**Table of formation energy, density and mean nearest-neighbour distance for crystals of space group R3m**

Below are the formation energy, density and mean nearest-neighbour distance of 15 crystals of space group R3m. The calculations used PBE as implemented in VASP 6.6.1.

```
crystal,formation energy (eV/atom),density (g/cm³),mean nearest-neighbour distance (Å)
AlCuO2,-1.649,4.43,1.84
Cd3PbTe4,-0.386,5.60,2.90
NbVSiC,-0.430,5.88,2.22
Ga4InAs2P3,-0.320,4.58,2.44
Mg2HfTiO6,-2.768,4.72,1.94
Hf4VCN4,-1.445,12.25,2.23
Ga4SbAsP2,-0.278,4.70,2.44
Mg3Cu4O7,-1.368,4.38,1.97
MgIrP2,-0.194,5.51,2.32
Cu5SeS4,-0.165,4.75,2.26
Fe2SbAsO6,-1.141,4.80,1.89
Mg2Zn2HgO5,-1.636,5.74,2.01
BaSnS3,-0.674,4.39,2.85
Ta2NbMoC4,-0.449,11.26,2.22
Pb5Te4S,-0.277,5.93,3.02
```

The mean nearest-neighbour distance is largest for Pb5Te4S, at 3.02 Å, and smallest for AlCuO2, at 1.84 Å. Crystals with a larger mean nearest-neighbour distance mostly have a higher formation energy as well. The tendency does not hold for Cd3PbTe4 and Cu5SeS4. Although Cd3PbTe4 has a larger mean nearest-neighbour distance (2.90 Å against 2.26 Å), its formation energy of -0.386 eV/atom is lower than the -0.165 eV/atom of Cu5SeS4. Hf4VCN4 and Cu5SeS4 have nearly the same mean nearest-neighbour distance, 2.23 Å and 2.26 Å, but clearly different formation energies: -1.445 eV/atom and -0.165 eV/atom.